**Table of formation energy, basal-plane Drude plasma energy, mean nearest-neighbour distance and c-axis product of resistivity and mean free path for crystals of three elements**

The table holds calculated formation energy, basal-plane Drude plasma energy, mean nearest-neighbour distance and c-axis product of resistivity and mean free path. It covers 6 crystals of three elements. The method is r2SCAN, and the program is the unnamed code.

| crystal | structure | formation energy (eV/atom) | basal-plane Drude plasma energy (eV) | mean nearest-neighbour distance (Å) | c-axis product of resistivity and mean free path (×10⁻¹⁶ Ω m²) |
|---|---|---|---|---|---|
| TaAl2Ru | I-4m2 | -0.3838 | 3.055 | 2.764 | 7.059 |
| TiTaN2 | P-6m2 | -1.5650 | 3.403 | 2.160 | 6.726 |
| Ti2CN | R-3m | -1.5354 | 6.397 | 2.136 | 9.184 |
| Zr3C2N | I4/mmm | -1.4029 | 5.439 | 2.325 | 14.678 |
| TiIn2Ag | P3m1 | 0.0961 | 3.542 | 2.943 | 68.554 |
| Al2Cu3Ag | P3m1 | -0.0209 | 7.096 | 2.587 | 9.843 |

A higher formation energy tends to go with a larger mean nearest-neighbour distance. Compare Ti2CN with TiTaN2. The formation energy of Ti2CN, -1.5354 eV/atom, is higher than the -1.5650 eV/atom of TiTaN2. The mean nearest-neighbour distance of Ti2CN, 2.136 Å, is smaller than the 2.160 Å of TiTaN2. This goes against the tendency. The mean nearest-neighbour distance ranges from 2.136 Å for Ti2CN to 2.943 Å for TiIn2Ag.